This table reports the maximum zone-centre phonon frequency without LO shift and formation energy of 7 crystals of space group C2/m, calculated with PET-MAD-S 1.6+D3(BJ) using UPET.

| crystal | max. phonon at Γ, no LO shift (cm⁻¹) | formation energy (eV/atom) |
|---|---|---|
| Sc4AlN5 | 678 | −2.1049 |
| YSc4N5 | 627 | −2.2256 |
| Li4AgF5 | 554 | −2.7622 |
| SnSeS | 317 | −0.5113 |
| LiBiCl4 | 269 | −1.4947 |
| Sb4Te3S3 | 245 | −0.1915 |
| SbBr3 | 196 | −0.8647 |

Among these crystals, Sb4Te3S3 has the highest formation energy, −0.1915 eV/atom, and Li4AgF5 the lowest formation energy, −2.7622 eV/atom. There is a general tendency for the formation energy to be lower where the maximum zone-centre phonon frequency without LO shift is higher. Compared with Li4AgF5, Sc4AlN5 has a higher maximum zone-centre phonon frequency without LO shift (678 cm⁻¹ vs. 554 cm⁻¹) and still a higher formation energy (−2.1049 eV/atom vs. −2.7622 eV/atom), contrary to the trend.